**Results for the layer spacing and energy above the bulk of sheets that contain silicon**

The table lists the layer spacing and energy above the bulk of 9 sheets that contain silicon, calculated with PET-OMat-S+D3(BJ) in UPET.

```
crystal        form  layer spacing (Å)  energy above the bulk (J/m²)
SiGe5P6    2 layers             6.2491                          0.42
SiPbAs2    3 layers             8.6900                          0.26
SiP2       3 layers             7.0062                          0.41
CrSiTe3    2 layers             6.7011                          0.45
SiSnSe2S2  2 layers             6.0325                          0.33
SiPbN2     3 layers             7.1067                          0.46
SiGeP2     2 layers             6.5588                          0.35
Si2AsP     2 layers             6.7626                          0.31
SiS2       4 layers             5.4485                          0.32
```

Within this set of crystals, the layer spacing showed no clear dependence on the energy above the bulk. The extremes of the energy above the bulk were 0.46 J/m² for SiPbN2 and 0.26 J/m² for SiPbAs2.